# Calculated substitution energy, distance to the site's neighbours and change in volume per atom of point defects in crystals that contain oxygen

Listed below are the substitution energy, distance to the site's neighbours and change in volume per atom of 9 point defects in crystals that contain oxygen. All values are calculated, with SevenNet-l3i5 as the method and SevenNet 0.13.0 as the program.

```json
[
  {"crystal": "Mg2ZnCdO4", "crystal structure": "P3m1", "defect": "F-doped, cell of 32 atoms", "substitution energy (eV)": -0.56, "mean distance to neighbours (Å)": 2.30, "change in volume (%)": 1.63},
  {"crystal": "ZnIn4CdO8", "crystal structure": "F-43m", "defect": "Sn-doped, cell of 28 atoms", "substitution energy (eV)": 0.13, "mean distance to neighbours (Å)": 2.14, "change in volume (%)": 0.39},
  {"crystal": "MgZnO2", "crystal structure": "R-3m", "defect": "F-doped, cell of 28 atoms", "substitution energy (eV)": 0.50, "mean distance to neighbours (Å)": 2.28, "change in volume (%)": 2.30},
  {"crystal": "LaCuSeO", "crystal structure": "P4/nmm", "defect": "Zr-doped, cell of 32 atoms", "substitution energy (eV)": 1.57, "mean distance to neighbours (Å)": 2.09, "change in volume (%)": -2.88},
  {"crystal": "SiO2", "crystal structure": "P6_322", "defect": "F-doped, cell of 36 atoms", "substitution energy (eV)": 1.90, "mean distance to neighbours (Å)": 1.77, "change in volume (%)": 2.01},
  {"crystal": "Ba2AgIO6", "crystal structure": "Fm-3m", "defect": "Br-doped, cell of 40 atoms", "substitution energy (eV)": 3.57, "mean distance to neighbours (Å)": 1.89, "change in volume (%)": -1.79},
  {"crystal": "GaInCdO4", "crystal structure": "Imma", "defect": "N-doped, cell of 28 atoms", "substitution energy (eV)": 4.48, "mean distance to neighbours (Å)": 2.12, "change in volume (%)": 0.55},
  {"crystal": "LiTaO3", "crystal structure": "Cmcm", "defect": "N-doped, cell of 30 atoms", "substitution energy (eV)": 5.05, "mean distance to neighbours (Å)": 2.02, "change in volume (%)": -0.10},
  {"crystal": "SrCaO2", "crystal structure": "R-3m", "defect": "As-doped, cell of 28 atoms", "substitution energy (eV)": 6.26, "mean distance to neighbours (Å)": 2.80, "change in volume (%)": 6.09}
]
```

A comparison of distance to the site's neighbours and substitution energy across the table reveals no clear trend. For the 3 entries that contain zinc, the mean substitution energy amounts to 0.02 eV, as against 3.81 eV for the remainder. Among all entries, the substitution energy is highest for As-doped SrCaO2, with 6.26 eV, and lowest for F-doped Mg2ZnCdO4, with -0.56 eV. An almost identical distance to the site's neighbours, 2.14 Å for Sn-doped ZnIn4CdO8 and 2.12 Å for N-doped GaInCdO4, does not lead to a similar substitution energy. The values are 0.13 eV and 4.48 eV. Each defect is taken to be neutral, and its energy refers to exchange of atoms with the pure elements.